### Computed transverse speed of sound and bulk modulus of selected crystals of space group Fmm2

Listed here are 8 crystals of space group Fmm2 with their transverse speed of sound and bulk modulus. The values were calculated with PBEsol, using the unnamed plane-wave code.

```
crystal       transverse speed of sound (km/s)  bulk modulus (GPa)
In2Ag2Te3Se                               1.53                  47
ThLa3Zn2                                  1.57                  51
MgAg2GeSe2S2                              1.81                  59
Co2SnPb3                                  1.84                  95
Al3Cu2Sn                                  3.04                 101
Al3BAs2P2                                 4.02                  92
SiGe4Sn3C8                                4.48                 168
Nb4CN3                                    4.97                 324
```

On the whole, the bulk modulus is higher where the transverse speed of sound is higher. One exception is Al3BAs2P2: its transverse speed of sound of 4.02 km/s is higher than the 1.84 km/s of Co2SnPb3, but its bulk modulus, 92 GPa, is lower than that of Co2SnPb3, 95 GPa. Of the crystals listed, Nb4CN3 has the highest transverse speed of sound, at 4.97 km/s, and In2Ag2Te3Se the lowest, at 1.53 km/s.